Below, 10 films that contain copper are listed together with their mean nearest-neighbour distance and surface energy. All values were computed in LAMMPS with MEAM.

| crystal | crystal structure | film | mean nearest-neighbour distance (Å) | surface energy (J/m²) |
|---|---|---|---|---|
| CoCu4(100) | C2/m | 3.7 Å | 2.49 | 1.450 |
| Cu2Pt(010) | P2_1/m | 6.8 Å | 2.52 | 1.764 |
| Ni3Cu4(100) | C2/m | 4.1 Å | 2.43 | 1.426 |
| NiCu5(100) | C2/m | 11.4 Å | 2.49 | 1.443 |
| CuPt(11-20) | R-3m | 6.8 Å | 2.56 | 1.943 |
| CoCu(11-20) | R-3m | 7.4 Å | 2.44 | 1.690 |
| Cu4Pt(001) | Immm | 19.5 Å | 2.54 | 1.370 |
| Cu3Pd(311) | Cu3Au type | 5.5 Å | 2.49 | 1.545 |
| Ni2Cu(11-20) | CdI2 type | 6.3 Å | 2.45 | 1.777 |
| CuPd3(100) | I4/mmm | 5.7 Å | 2.63 | 1.655 |

Neither a rising nor a falling trend of the surface energy with the mean nearest-neighbour distance can be identified in these data.